Calculations with PBEsol in VASP 6.6.1 supplied the formation energy, density and volume per atom of the 9 crystals of three elements shown in the table.

```
crystal            formation energy (eV/atom)  density (g/cm³)  volume per atom (Å³)
Hf2Nb3N5 (I4/mmm)                      -1.544             10.8                10.858
KTaO3 (R3m)                            -2.762              7.0                12.701
Si5Sn3Pb6 (R3m)                         0.356              6.6                31.340
Rb4PCl (P-6m2)                         -0.691              3.2                34.928
In7Sb3P4 (R3m)                         -0.092              5.3                29.187
GaBiO3 (R-3)                           -1.559              7.5                14.402
In2Ag9Au (P4/mmm)                      -0.060             11.1                17.376
Zn5TeS4 (R3m)                          -0.682              4.6                20.854
In5BiSb4 (R3m)                         -0.041              6.0                35.312
```

In2Ag9Au shows the highest density in the table (11.1 g/cm³), while Rb4PCl shows the lowest density (3.2 g/cm³). As the volume per atom increases, the density tends to decrease. One departure from the trend concerns Si5Sn3Pb6 and Zn5TeS4. The volume per atom is 31.340 Å³ for Si5Sn3Pb6 and 20.854 Å³ for Zn5TeS4, while the density is 6.6 g/cm³ and 4.6 g/cm³ respectively, so the density of Si5Sn3Pb6 is higher. Density is mean atomic mass divided by volume per atom, so the heavier atoms of Si5Sn3Pb6, at 124 u on average against 58 u for Zn5TeS4, make it the denser of the two despite its larger volume per atom. Likewise, In2Ag9Au and KTaO3 do not follow the pattern. With 17.376 Å³, In2Ag9Au has the larger volume per atom of the two, compared with 12.701 Å³ for KTaO3, yet the density of In2Ag9Au (11.1 g/cm³) is higher than that of KTaO3 (7.0 g/cm³). The higher density of In2Ag9Au compared with KTaO3 follows entirely from its greater mean atomic mass, 116 u against 54 u, which outweighs its larger volume per atom.